### Comparing band gap, effective electron mass and effective hole mass across crystals that contain sodium

Here we look at 6 crystals that contain sodium. Their band gap, effective electron mass and effective hole mass were calculated with LDA (VWN), using FLEUR, and are given in the table. We did not relax the structures in this step. They had already been relaxed with PBEsol. Unlike the other columns, the mean atomic mass is taken from the formula and not from the calculations.

| crystal | band gap (eV) | electron mass (mₑ) | hole mass (mₑ) | mean atomic mass (u) |
|---|---|---|---|---|
| NaScO2 (I4_1/amd) | 3.42 | 0.7 | 1.32 | 24.99 |
| Na2Be2SbAs (P-6m2) | 0.69 | 0.4 | 0.31 | 43.45 |
| NaCaSb (P4/nmm) | 0.90 | 0.4 | 1.81 | 61.61 |
| KNaSe (P4/nmm) | 1.87 | 0.3 | 2.37 | 47.02 |
| NaLiSe (P4/nmm) | 2.35 | 0.2 | 0.72 | 36.30 |
| Na3AuO (Pm-3m) | 1.00 | 0.2 | 0.62 | 56.39 |

Of all the crystals in the table, NaScO2 has the largest band gap (3.42 eV) and Na2Be2SbAs the smallest (0.69 eV). In general, the band gap goes down as the mean atomic mass goes up, although not in every case. One case that goes against this is Na3AuO compared with Na2Be2SbAs. With a mean atomic mass of 56.39 u against 43.45 u, Na3AuO has the higher mean atomic mass, but its band gap of 1.00 eV is larger than the 0.69 eV of Na2Be2SbAs.